Covered here: 6 films that contain lead, each with its ionisation energy and minimum direct gap as calculated by LDA in GPAW. All crystal structures had been relaxed with PBEsol before these calculations.

```
crystal            crystal structure                     film  ionisation energy (eV)  minimum direct gap (eV)
PbCl2(010)                      Pnma                    9.0 Å                   6.945                      3.3
Pb2TeSe(11-20)                  R-3m                    4.4 Å                   4.844                      1.3
PbTe(001)                          –  10 Å, Pb at the surface                   4.630                      0.8
Pb2SeS(110)                   P4/mmm                    6.0 Å                   4.582                      1.3
SnPbTe2(110)                       –  10 Å, Sn at the surface                   4.327                      0.2
Sn2Pb3Te3Se2(010)               Imm2                    6.3 Å                   4.198                      0.7
```

PbCl2(010) has the largest minimum direct gap in the table, at 3.3 eV, and SnPbTe2(110) the smallest, at 0.2 eV. Across the table, ionisation energy mostly increases along with minimum direct gap, so a larger minimum direct gap tends to mean a higher ionisation energy. Consider Pb2SeS(110) and PbTe(001). Although the minimum direct gap of Pb2SeS(110) is larger (1.3 eV against 0.8 eV), its ionisation energy is lower: 4.582 eV against 4.630 eV.